### Volume per atom and elastic constant C11 of crystals of two elements

The table lists the volume per atom and elastic constant C11 of 11 crystals of two elements, calculated with LDA in SIESTA.

```
crystal	volume per atom (Å³)	C11 (GPa)
Bi2Se3 (R-3m)	27.88	101
SiSn (P-3m1)	26.35	77
Mg2Pb (antifluorite)	26.05	72
Si5Sn3 (P-43m)	24.71	114
CdSe (NiAs type)	22.31	102
LiPb (CsCl type)	20.96	54
CdS (rock salt)	19.14	187
HfZn3 (Cu3Au type)	14.80	172
HfO2 (rutile)	12.06	298
AlCu3 (Fm-3m)	11.46	203
IrO2 (rutile)	10.29	363
```

The volume per atom ranges from 10.29 Å³ for IrO2 to 27.88 Å³ for Bi2Se3. The volume per atom and the elastic constant C11 broadly move in opposite directions: where the volume per atom is larger, the elastic constant C11 is mostly lower. One counterexample is Bi2Se3, whose volume per atom of 27.88 Å³ is larger than that of LiPb (20.96 Å³), although its elastic constant C11, 101 GPa, is higher than the 54 GPa of LiPb.

Volumes from LDA are usually a little smaller than measured ones, which makes the densities slightly too high.